# A table of transverse speed of sound, mean nearest-neighbour distance, shear modulus and elastic constant C12 for crystals of space group R3

Each row is one of 18 crystals of space group R3, with its transverse speed of sound, mean nearest-neighbour distance, shear modulus and elastic constant C12 as calculated with PET-OMAD-S in UPET.

| crystal | transverse speed of sound (km/s) | mean nearest-neighbour distance (Å) | shear modulus (GPa) | C12 (GPa) |
|---|---|---|---|---|
| SrHfC3N6 | 2.3 | 1.435 | 19.16 | 29.1 |
| Si3Ge3N8 | 5.0 | 1.766 | 115.79 | 142.6 |
| Si3Sn3N8 | 3.6 | 1.807 | 70.15 | 101.7 |
| Ge3Sn3N8 | 2.9 | 1.894 | 51.87 | 81.4 |
| MgZnGe2O6 | 3.8 | 1.902 | 78.75 | 144.7 |
| HfSi5C6 | 5.0 | 1.904 | 122.03 | 147.7 |
| Li7NbO6 | 4.4 | 1.919 | 59.80 | 54.8 |
| Li7BiO6 | 3.7 | 1.929 | 56.87 | 37.6 |
| MgCdGe2O6 | 3.5 | 1.931 | 73.02 | 142.9 |
| Li2HfMoO6 | 3.4 | 1.936 | 68.29 | 50.8 |
| Sc3Al2GaN6 | 4.1 | 1.948 | 63.98 | 118.3 |
| TiAg2WO6 | 2.0 | 1.958 | 31.22 | 127.5 |
| Na2TiWO6 | 3.0 | 1.963 | 48.56 | 81.5 |
| AlGa7As6N2 | 2.8 | 2.143 | 46.31 | 55.8 |
| Co3IrSi4 | 3.3 | 2.327 | 98.76 | 166.0 |
| Al5InAsP5 | 3.5 | 2.386 | 37.79 | 56.9 |
| Ga7Sb3As4 | 2.5 | 2.497 | 34.10 | 32.7 |
| Zr3TeSe3S2 | 2.0 | 2.619 | 20.36 | 19.7 |

Nothing in the table has an elastic constant C12 above that of Co3IrSi4, 166.0 GPa, or below that of Zr3TeSe3S2, 19.7 GPa. There's a trend here: go to a higher shear modulus and the elastic constant C12 tends to be higher too.

One exception is Li2HfMoO6 against TiAg2WO6: Li2HfMoO6 has the higher shear modulus (68.29 GPa against 31.22 GPa), yet its elastic constant C12 is lower, 50.8 GPa against 127.5 GPa. If we take just the 4 crystals that contain silicon, their elastic constant C12 averages 139.5 GPa, against 73.8 GPa for the other crystals.